The table lists change in volume per atom and substitution energy for 7 aluminium-doped crystals that contain selenium, calculated at the r2SCAN level with VASP 6.6.1.

```json
[
  {"crystal": "Zn3Cd3SeS5", "crystal structure": "Cm", "defect": "Al-doped, cell of 24 atoms", "change in volume (%)": 1.771, "substitution energy (eV)": 0.85},
  {"crystal": "Zn2SeS", "crystal structure": "P6_3mc", "defect": "Al-doped, cell of 32 atoms", "change in volume (%)": 1.054, "substitution energy (eV)": 1.30},
  {"crystal": "Ga3AgAs2Se2", "crystal structure": "P-4m2", "defect": "Al-doped, cell of 32 atoms", "change in volume (%)": -0.024, "substitution energy (eV)": -0.57},
  {"crystal": "Ga2BiSe4", "crystal structure": "P4/nnc", "defect": "Al-doped, cell of 28 atoms", "change in volume (%)": -0.103, "substitution energy (eV)": -0.80},
  {"crystal": "Cd4Te2SeS", "crystal structure": "R3m", "defect": "Al-doped, cell of 32 atoms", "change in volume (%)": -0.524, "substitution energy (eV)": 0.63},
  {"crystal": "Hg2TeSe", "crystal structure": "R3m", "defect": "Al-doped, cell of 28 atoms", "change in volume (%)": -0.759, "substitution energy (eV)": -0.94},
  {"crystal": "ZrSnSe2S2", "crystal structure": "Cc", "defect": "Al-doped, cell of 24 atoms", "change in volume (%)": -2.808, "substitution energy (eV)": -0.70}
]
```

The substitution energy ranges from -0.94 eV for Al-doped Hg2TeSe to 1.30 eV for Al-doped Zn2SeS. A larger change in volume per atom tends to go with a higher substitution energy. An exception is Al-doped Zn3Cd3SeS5: its change in volume per atom is larger than that of Al-doped Zn2SeS (1.771 % against 1.054 %), yet its substitution energy is lower (0.85 eV against 1.30 eV). Averaged over the 4 crystals that contain sulfur, the substitution energy is 0.52 eV. The remaining crystals average -0.77 eV. Defect energies are for neutral defects, with atoms exchanged with the pure elements.